Computed volume per atom and bulk modulus, crystals of three elements

The table lists the volume per atom and bulk modulus of 10 crystals of three elements, calculated with PET-OMAD-S in UPET 0.3.1.

| crystal | structure | volume per atom (Å³) | bulk modulus (GPa) |
|---|---|---|---|
| Cd4Te3Se | Amm2 | 32.669 | 43 |
| Al2SbP | R3m | 24.472 | 64 |
| Y4SbP3 | Pm-3m | 23.791 | 90 |
| Al3AsP2 | Pmn2_1 | 21.231 | 78 |
| In2BP3 | P3m1 | 20.538 | 75 |
| Zn5SeS4 | R3m | 19.825 | 72 |
| Hf4Si3Ge | Cmmm | 17.469 | 125 |
| Ba3Mo2O7 | I4/mmm | 14.314 | 139 |
| RuOs3Si4 | Im-3m | 12.563 | 276 |
| TaVN2 | Imm2 | 9.600 | 311 |

At 311 GPa, the bulk modulus of TaVN2 is the highest. At 43 GPa, that of Cd4Te3Se is the lowest. As a tendency, the volume per atom is smaller where the bulk modulus is higher. Y4SbP3 and Zn5SeS4 go against it. Although the bulk modulus of Y4SbP3 (90 GPa) is higher than that of Zn5SeS4 (72 GPa), its volume per atom (23.791 Å³) is larger than the 19.825 Å³ of Zn5SeS4. Those that contain phosphorus, 4 in all, average 77 GPa in bulk modulus. The remaining crystals average 161 GPa.